## Crystals of space group Amm2 that contain oxygen: formation energy, band gap, mean nearest-neighbour distance and density

Below are 14 crystals of space group Amm2 that contain oxygen with their formation energy, band gap, mean nearest-neighbour distance and density, all computed with PBE using the unnamed code. With PBE, expect volumes slightly above the measured values and densities correspondingly slightly low. These results say nothing about whether every crystal listed can be made. Some have only been proposed on paper.

| crystal | formation energy (eV/atom) | band gap (eV) | mean nearest-neighbour distance (Å) | density (g/cm³) |
|---|---|---|---|---|
| NaZr2BiO6 | −2.557 | 3.3 | 2.0906 | 5.780 |
| ZrCo2WO8 | −1.696 | 0.2 | 1.8341 | 5.120 |
| TaNbO5 | −2.739 | 1.6 | 1.9397 | 5.956 |
| TaNb2AsO10 | −2.250 | 3.0 | 1.8192 | 4.370 |
| NaLaNi2O4 | −1.664 | 0.0 | 1.9753 | 5.296 |
| CaHf2SnO6 | −2.842 | 3.3 | 2.0714 | 7.041 |
| Ta2NbAsO10 | −2.290 | 3.1 | 1.8219 | 4.999 |
| RbTaO3 | −2.562 | 2.5 | 2.1172 | 7.607 |
| Zr2HfTiO8 | −3.243 | 2.8 | 2.0053 | 6.625 |
| TaNb2VO10 | −2.556 | 1.9 | 1.8162 | 4.100 |
| KLuTi2O6 | −2.933 | 2.5 | 1.9956 | 5.537 |
| Mg2ZnCuO4 | −1.702 | 0.0 | 1.9565 | 3.948 |
| ScBi3Se2O4 | −1.402 | 1.2 | 2.3884 | 8.126 |
| ZnPt3S5O | −0.367 | 0.0 | 2.2478 | 7.537 |

On the whole, the density is higher for crystals whose mean nearest-neighbour distance is larger. The tendency fails for Mg2ZnCuO4 compared with Ta2NbAsO10. Its mean nearest-neighbour distance is larger (1.9565 Å against 1.8219 Å), but its density is lower (3.948 g/cm³ against 4.999 g/cm³).

For TaNbO5, the mean nearest-neighbour distance is 1.9397 Å and the density is 5.956 g/cm³. For Mg2ZnCuO4, they are 1.9565 Å and 3.948 g/cm³. The mean nearest-neighbour distances nearly agree, while the densities do not. The 4 crystals that contain niobium have a mean density of 4.856 g/cm³, the others one of 6.262 g/cm³. The density is highest for ScBi3Se2O4 (8.126 g/cm³) and lowest for Mg2ZnCuO4 (3.948 g/cm³).